The maximum zone-centre phonon frequency without LO shift and band gap of crystals of two elements from calculation

Listed below are the maximum zone-centre phonon frequency without LO shift and band gap of 11 crystals of two elements. All values were calculated with rev-vdW-DF2 in Quantum ESPRESSO.

```
crystal,"max. phonon at Γ, no LO shift (cm⁻¹)",band gap (eV)
InAg3 (Cu3Au type),150.0,0.000
PtTe2 (CdI2 type),170.3,0.000
PtSe2 (CdI2 type),211.7,0.000
NiTe2 (CdI2 type),223.8,0.000
PbS (P6_3mc),237.9,0.226
LiBr (I4/mmm),256.8,4.451
TiSe2 (CdI2 type),296.5,0.000
PtS2 (CdI2 type),326.4,0.189
LiF (I4/mmm),456.9,6.760
PdO2 (CdI2 type),564.1,0.849
B2S3 (R-3c),855.2,1.190
```

Crystals with a larger band gap tend to have a higher maximum zone-centre phonon frequency without LO shift. PbS runs against this tendency: its band gap is larger than that of TiSe2 (0.226 eV vs. 0.000 eV), but its maximum zone-centre phonon frequency without LO shift is lower (237.9 cm⁻¹ vs. 296.5 cm⁻¹). Likewise, LiBr has a larger band gap than PtS2 (4.451 eV vs. 0.189 eV) but a lower maximum zone-centre phonon frequency without LO shift (256.8 cm⁻¹ vs. 326.4 cm⁻¹).